This table gives calculated maximum atomic spin moment and formation energy for 8 crystals that contain zirconium. The method is rVV10, and the calculations were done in the unnamed code. No calculation lies behind the mean atomic mass. It follows directly from the formula.

```
crystal,max. spin moment of an atom (μB),formation energy (eV/atom),mean atomic mass (u)
ZrTi2VSe8 (P-3m1),1.2,-1.004,72.5
ZrHfV2Se8 (C2/m),1.3,-0.916,83.6
ZrMoSe4 (P2/m),0.5,-0.776,83.8
Zr2MoSnTe8 (P2/m),0.7,-0.416,118.2
ZrHf2VSe8 (P-3m1),1.3,-1.096,94.2
ZrVTe2S2 (P-6m2),0.6,-0.688,76.9
Zr2MoSe6 (C2/m),1.0,-0.947,83.6
ZrMo2Sn2S10 (P-3m1),0.1,-0.743,56.1
```

Splitting the table helps here. The 5 crystals that contain selenium have a mean maximum atomic spin moment of 1.1 μB, the others one of 0.5 μB. In most pairs of crystals, the one with the larger maximum atomic spin moment has the lower formation energy. Zr2MoSnTe8 and ZrMoSe4 go against this. Although Zr2MoSnTe8 has the larger maximum atomic spin moment of the two (0.7 μB and 0.5 μB), its formation energy of -0.416 eV/atom is higher than the -0.776 eV/atom of ZrMoSe4.